### Fermi velocity and density of states near the Fermi level calculated for crystals of two elements

We calculated the Fermi velocity and density of states near the Fermi level of 14 crystals of two elements with rVV10 in Quantum ESPRESSO. The table gives the values. The geometries came from an earlier relaxation with PBEsol. The mean atomic mass in the table was not a result of the calculations but followed from the formula of each crystal.

| crystal | structure | mean Fermi velocity (×10⁵ m/s) | mean atomic mass (u) | DOS within 0.2 eV of the Fermi level (states/eV per atom) |
|---|---|---|---|---|
| TiTe | NiAs type | 2.375 | 87.7 | 0.685 |
| TiS | NiAs type | 2.727 | 40.0 | 0.565 |
| PdRh | P4/mmm | 3.579 | 104.7 | 1.759 |
| CaSi | Cmcm | 3.694 | 34.1 | 0.442 |
| LuTe | NiAs type | 4.005 | 151.3 | 0.792 |
| Mo2N | R-3m | 4.049 | 68.6 | 0.568 |
| ReW2 | Fmmm | 6.749 | 184.6 | 0.729 |
| W2Mo | Fmmm | 7.746 | 154.5 | 0.485 |
| PdBi | NiAs type | 8.577 | 157.7 | 0.476 |
| Al2Pt | antifluorite | 9.873 | 83.0 | 0.395 |
| Hg2F | CdI2 type | 10.159 | 140.1 | 0.249 |
| ZrN | rock salt | 10.277 | 52.6 | 0.328 |
| HfN | rock salt | 10.822 | 96.2 | 0.306 |
| InAg3 | P-3m1 | 10.963 | 109.6 | 0.291 |

Of the crystals in the table, InAg3 had the highest Fermi velocity, at 10.963 ×10⁵ m/s, and TiTe the lowest Fermi velocity, at 2.375 ×10⁵ m/s. Across the table, the Fermi velocity was generally lower for crystals whose density of states near the Fermi level was higher. The tendency did not hold for LuTe and TiS. Although the density of states near the Fermi level of LuTe was higher (0.792 states/eV per atom, compared with 0.565 states/eV per atom), its Fermi velocity came out higher (4.005 ×10⁵ m/s, compared with 2.727 ×10⁵ m/s). A further deviation appeared when ReW2 was compared with CaSi. The Fermi velocity of ReW2 came out higher (6.749 ×10⁵ m/s against 3.694 ×10⁵ m/s), although ReW2 had the higher density of states near the Fermi level (0.729 states/eV per atom against 0.442 states/eV per atom).